### Table of maximum atomic spin moment and effective hole mass for crystals of three elements

Calculations with PBE in CP2K give the maximum atomic spin moment and effective hole mass of the 6 crystals of three elements listed below. The geometries are those obtained by relaxing each crystal with rev-vdW-DF2.

| crystal | structure | max. spin moment of an atom (μB) | hole mass (mₑ) |
|---|---|---|---|
| CrSBr | Pmmn | 3.24 | 0.58 |
| NiIBr | R3m | 1.27 | 0.70 |
| TiMnI6 | R3 | 4.69 | 0.96 |
| Ni2BrCl3 | C2/m | 1.48 | 1.02 |
| Cr2I3Cl3 | Amm2 | 3.28 | 1.67 |
| Na2ReI6 | R-3 | 2.70 | 2.08 |

The effective hole mass ranges from 0.58 mₑ for CrSBr to 2.08 mₑ for Na2ReI6. Knowing the maximum atomic spin moment of a crystal here says little about its effective hole mass. CrSBr and Cr2I3Cl3 have nearly the same maximum atomic spin moment, 3.24 μB and 3.28 μB, but clearly different effective hole masses: 0.58 mₑ and 1.67 mₑ.